## Calculated substitution energy, distance to the site's neighbours and maximum gap near the Fermi level for gallium-doped crystals

The table lists substitution energy, distance to the site's neighbours and maximum gap near the Fermi level for 9 gallium-doped crystals. All values were calculated with PBE in CP2K 2026.2.

```
crystal,crystal structure,defect,substitution energy (eV),mean distance to neighbours (Å),max. gap near the Fermi level (eV)
HfSiO4,F-43m,"Ga-doped, cell of 24 atoms",5.7,1.837,4.748
Si,I-43m,"Ga-doped, cell of 46 atoms",1.2,2.445,1.182
CdZnS2,P-4m2,"Ga-doped, cell of 32 atoms",0.9,2.391,1.213
Si3Ge3N8,Pm,"Ga-doped, cell of 28 atoms",0.7,1.896,2.964
SiGe,R3m,"Ga-doped, cell of 32 atoms",0.4,2.419,0.336
Si2Ge,P3m1,"Ga-doped, cell of 24 atoms",0.3,2.445,0.400
SiSnC2,I-42d,"Ga-doped, cell of 32 atoms",0.1,2.114,1.385
Li2AlInS4,I-4,"Ga-doped, cell of 32 atoms",-0.3,2.320,2.886
Sc3InN4,Pmmm,"Ga-doped, cell of 32 atoms",-0.6,2.236,0.697
```

The trend is negative. A larger maximum gap near the Fermi level usually comes with a smaller distance to the site's neighbours. Ga-doped CdZnS2 and Ga-doped Sc3InN4 form an exception. Ga-doped CdZnS2 has a larger maximum gap near the Fermi level (1.213 eV against 0.697 eV). Its distance to the site's neighbours is larger all the same (2.391 Å against 2.236 Å).

All defects are in the neutral state. Energies are given for exchange of atoms with the pure elements.